Crystals of space group R-3m: density and volume per atom

Below are 10 crystals of space group R-3m. Their density and volume per atom were calculated with CHGNet 0.3.0. The program was the chgnet package. The column with the mean atomic mass needs no calculation. The formula determines it.

```
crystal   density (g/cm³)  volume per atom (Å³)  mean atomic mass (u)
CuScO2              4.475                  13.0                  35.1
SnPbTe2             7.068                  34.1                 145.3
Lu2C                9.459                  21.2                 120.7
FeNi3               8.914                  10.8                  58.0
ZrWN2              11.065                  11.4                  75.8
HgZnTe2             8.060                  26.8                 130.3
FePt3              18.120                  14.7                 160.3
Nb7Ni6              8.720                  14.7                  77.1
Al3In2N5            6.123                  10.3                  38.1
FePd3              10.629                  14.7                  93.8
```

The mean atomic mass and the volume per atom tend to rise together. There may be exceptions. Compare FeNi3 with CuScO2. FeNi3 has a mean atomic mass of 58.0 u, CuScO2 one of 35.1 u. Still, FeNi3 has a smaller volume per atom, with 10.8 Å³ against 13.0 Å³. FePt3 and Lu2C also depart from the tendency: FePt3 has the higher mean atomic mass (160.3 u against 120.7 u), yet its volume per atom is smaller (14.7 Å³ against 21.2 Å³).